Below are elastic constant C33 and bulk modulus for 14 crystals of three elements, as obtained from calculations with SevenNet-l3i5 in SevenNet.

| crystal | structure | C33 (GPa) | bulk modulus (GPa) |
|---|---|---|---|
| ScGaO3 | R32 | 261.3 | 181 |
| Rh3Ge2Se2 | R-3m | 235.8 | 76 |
| GaInSb2 | R3m | 52.0 | 32 |
| LiInO | P4/mmm | 295.2 | 85 |
| NaLi4F5 | I4/mmm | 102.0 | 55 |
| AlInO3 | R3c | 238.8 | 167 |
| Dy2CF2 | P-3m1 | 133.1 | 110 |
| AlGa2Sb3 | I-4m2 | 48.2 | 32 |
| LiOsO3 | R-3c | 189.8 | 163 |
| Al3CuRh | P-3m1 | 252.1 | 128 |
| ScAlSe3 | P6_3/mmc | 82.8 | 63 |
| CuBiO2 | P4mm | 30.1 | 49 |
| YSc2N3 | I4/mmm | 333.0 | 172 |
| Si5SnC6 | P3m1 | 420.3 | 208 |

A higher bulk modulus mostly goes with a higher elastic constant C33 in this table. Compared with LiInO, AlInO3 has a higher bulk modulus (167 GPa against 85 GPa) but a lower elastic constant C33 (238.8 GPa against 295.2 GPa), contrary to the tendency. The highest elastic constant C33 in the table belongs to Si5SnC6 (420.3 GPa), the lowest to CuBiO2 (30.1 GPa).